**Results for films that contain indium: minimum direct gap and ionisation energy**

The table lists the minimum direct gap and ionisation energy of 11 films that contain indium, calculated with HSE06 in VASP. The geometry of each crystal was taken from a previous relaxation with r2SCAN.

```
crystal             crystal structure    film  minimum direct gap (eV)  ionisation energy (eV)
GaIn2Sb3(010)                    Imm2  13.5 Å                     0.98                   4.800
Ga3In2Sb5(100)                   Imm2   6.7 Å                     0.91                   5.017
In5Sb3As2(11-20)                  R3m   9.0 Å                     1.32                   5.060
In2AgAsSe2(100)                 I-4m2   4.3 Å                     1.13                   5.114
Al2InSb3(100)                   I-4m2   8.9 Å                     1.67                   5.152
In3As2P(100)                     Imm2   8.5 Å                     1.67                   5.398
In2AsP(11-20)                     R3m  10.6 Å                     1.53                   5.409
GaInAs2(11-20)                    R3m   4.2 Å                     2.46                   5.602
AlIn2P2N(11-20)                  P3m1   5.8 Å                     1.63                   5.675
Al2In3As3P2(11-20)                R3m   6.2 Å                     1.31                   5.685
GaInP2(11-20)                    P3m1   6.0 Å                     2.11                   5.948
```

As a tendency, a higher ionisation energy goes with a larger minimum direct gap. A few crystals may depart from it. An exception can be seen in Al2In3As3P2(11-20) and Al2InSb3(100). With an ionisation energy of 5.685 eV against 5.152 eV, Al2In3As3P2(11-20) has the higher ionisation energy, and still its minimum direct gap is smaller: 1.31 eV against 1.67 eV for Al2InSb3(100). The ionisation energy ranges from 4.800 eV for GaIn2Sb3(010) to 5.948 eV for GaInP2(11-20).